For 12 crystals of space group I-4 I calculated the maximum zone-centre phonon frequency without LO shift, shear modulus and elastic constant C44 with GFN1-xTB, using tblite 0.8.0, and the following table sets out the results.

```
crystal    max. phonon at Γ, no LO shift (cm⁻¹)  shear modulus (GPa)  C44 (GPa)
Si5SnN8                                   896.4                73.16      87.55
Si4GePbN8                                 870.3                77.92      92.58
ZrSi4GeN8                                 848.1                51.56      76.20
Si5CN8                                    829.3               113.77     137.07
TiSi4GeN8                                 798.6                76.80      97.56
Si4SnC5                                   784.1               120.29     157.30
Si9Sn                                     459.4                43.44      54.00
Al4As2PN                                  457.9                35.12      47.97
Al5SbP4                                   413.7                33.92      44.44
Si4Ge5Sn                                  341.1                36.41      44.77
Al4GaAs5                                  340.9                28.24      38.23
Ga5As4P                                   302.3                30.31      38.20
```

Of the crystals in the table, Si5SnN8 has the highest maximum zone-centre phonon frequency without LO shift (896.4 cm⁻¹) and Ga5As4P the lowest (302.3 cm⁻¹). Where the elastic constant C44 is higher, the maximum zone-centre phonon frequency without LO shift is mostly higher as well. I would point to Si4SnC5 and Si5SnN8 as a case that goes against this. Although Si4SnC5 has the higher elastic constant C44 (157.30 GPa, compared with 87.55 GPa), its maximum zone-centre phonon frequency without LO shift (784.1 cm⁻¹) is lower than that of Si5SnN8 (896.4 cm⁻¹). If I average the maximum zone-centre phonon frequency without LO shift over the 8 crystals that contain silicon, I get 728.4 cm⁻¹. For the rest the mean is 378.7 cm⁻¹.